Results for maximum shift of a host atom, outward shift of the neighbours and maximum gap near the Fermi level of oxygen vacancies

The maximum shift of a host atom, outward shift of the neighbours and maximum gap near the Fermi level of 17 oxygen vacancies were calculated with r2SCAN by means of VASP 6.6.1. The values are reported in the table below.

<table>
<tr><th>crystal</th><th>crystal structure</th><th>defect</th><th>max. shift of a host atom (Å)</th><th>mean outward shift of neighbours (Å)</th><th>max. gap near the Fermi level (eV)</th></tr>
<tr><td>YScTa2O8</td><td>P2</td><td>O vacancy (next to 1 Sc, 1 Ta and 1 Y), cell of 23 atoms</td><td>0.13</td><td>0.0</td><td>3.1</td></tr>
<tr><td>Al4Bi2O9</td><td>Pbam</td><td>O vacancy (site 3 of 4), cell of 29 atoms</td><td>0.42</td><td>0.0</td><td>1.9</td></tr>
<tr><td>K3TaNb2O9</td><td>Amm2</td><td>O vacancy (site 4 of 5), cell of 29 atoms</td><td>0.28</td><td>0.2</td><td>2.4</td></tr>
<tr><td>ZrTiO4</td><td>Pc</td><td>O vacancy (site 3 of 4), cell of 23 atoms</td><td>0.20</td><td>0.0</td><td>2.3</td></tr>
<tr><td>La2LuY3O9</td><td>P3m1</td><td>O vacancy (site 8 of 9), cell of 44 atoms</td><td>0.07</td><td>0.0</td><td>2.8</td></tr>
<tr><td>Mg4HfTiO8</td><td>P222_1</td><td>O vacancy (site 2 of 4), cell of 27 atoms</td><td>0.05</td><td>0.0</td><td>2.8</td></tr>
<tr><td>YPO4</td><td>I4_1/amd</td><td>O vacancy, cell of 35 atoms</td><td>0.16</td><td>-0.2</td><td>4.6</td></tr>
<tr><td>Si3GeO8</td><td>C2</td><td>O vacancy (site 1 of 4), cell of 23 atoms</td><td>0.77</td><td>-0.3</td><td>5.2</td></tr>
<tr><td>Mg4ZnO5</td><td>C2/m</td><td>O vacancy (next to 4 Mg and 2 Zn), cell of 29 atoms</td><td>0.33</td><td>0.0</td><td>3.4</td></tr>
<tr><td>Si2GeSnO8</td><td>C2</td><td>O vacancy (site 2 of 4), cell of 23 atoms</td><td>0.47</td><td>-0.3</td><td>3.9</td></tr>
<tr><td>CaCO3</td><td>R-3c</td><td>O vacancy, cell of 39 atoms</td><td>0.30</td><td>-0.3</td><td>3.7</td></tr>
<tr><td>Y2Ti2O7</td><td>Fd-3m</td><td>O vacancy (next to 4 Y), cell of 43 atoms</td><td>0.05</td><td>0.0</td><td>2.5</td></tr>
<tr><td>Al2SiO5</td><td>P-1</td><td>O vacancy (site 9 of 10), cell of 31 atoms</td><td>0.21</td><td>-0.2</td><td>4.8</td></tr>
<tr><td>ThSeO</td><td>P4/nmm</td><td>O vacancy, cell of 23 atoms</td><td>0.05</td><td>0.0</td><td>0.8</td></tr>
<tr><td>Al2O3</td><td>C2/m</td><td>O vacancy (site 1 of 3), cell of 29 atoms</td><td>0.14</td><td>-0.1</td><td>4.2</td></tr>
<tr><td>Zn4GeSnO8</td><td>F-43m</td><td>O vacancy (1-fold site), cell of 27 atoms</td><td>0.18</td><td>-0.1</td><td>1.3</td></tr>
<tr><td>In2O3</td><td>Ia-3</td><td>O vacancy, cell of 39 atoms</td><td>0.15</td><td>0.0</td><td>1.3</td></tr>
</table>

As a rule, though not without exceptions, the crystals with the larger maximum gaps near the Fermi level are those with the smaller outward shifts of the neighbours. Comparison of the O vacancy in YScTa2O8 with the O vacancy in Zn4GeSnO8 shows a departure from this pattern. The maximum gap near the Fermi level of the O vacancy in YScTa2O8 is larger (3.1 eV compared with 1.3 eV), whereas its outward shift of the neighbours is larger (0.0 Å compared with -0.1 Å).

Among the crystals listed, the O vacancy in Si3GeO8 has the largest maximum gap near the Fermi level, at 5.2 eV, whereas the smallest maximum gap near the Fermi level, 0.8 eV, belongs to the O vacancy in ThSeO. Of the crystals listed, 3 contain silicon. Their mean maximum gap near the Fermi level is 4.6 eV, against 2.6 eV for the others.